Listed below are the maximum zone-centre phonon frequency without LO shift and formation energy of 10 crystals of space group R-3m, each of them calculated at the r2SCAN+D3(BJ)-ATM level with the unnamed plane-wave code.

```
crystal    max. phonon at Γ, no LO shift (cm⁻¹)  formation energy (eV/atom)
NaYO2                                       490                     -3.0942
YAgO2                                       615                     -2.5014
Ba2CuO2F                                    644                     -2.5943
YAuO2                                       663                     -2.4650
YCuO2                                       685                     -2.6098
ScAlN2                                      708                     -1.7929
AlGaAu2O4                                   741                     -1.7202
ScBN2                                       760                     -0.4014
AlGaCu2O4                                   800                     -1.9036
LiAg3O2                                     830                     -0.5784
```

As a rough tendency, rather than a strict rule, the formation energy is higher for those crystals whose maximum zone-centre phonon frequency without LO shift is higher. The comparison between YCuO2 and YAgO2 does not fit this picture. The maximum zone-centre phonon frequency without LO shift of YCuO2 is 685 cm⁻¹, higher than the 615 cm⁻¹ of YAgO2, but the formation energy of YCuO2 is lower, at -2.6098 eV/atom compared with -2.5014 eV/atom. Likewise, AlGaCu2O4 has a higher maximum zone-centre phonon frequency without LO shift than AlGaAu2O4, with 800 cm⁻¹ as opposed to 741 cm⁻¹, but its formation energy is lower: -1.9036 eV/atom for AlGaCu2O4 and -1.7202 eV/atom for AlGaAu2O4. Within this set, ScBN2 has the highest formation energy, at -0.4014 eV/atom, whereas NaYO2 has the lowest formation energy, at -3.0942 eV/atom. The mean formation energy is -2.6676 eV/atom among the 4 crystals that contain yttrium and -1.4985 eV/atom among those that do not. These results say nothing about whether each crystal can be made in practice, and some of the structures considered are purely hypothetical.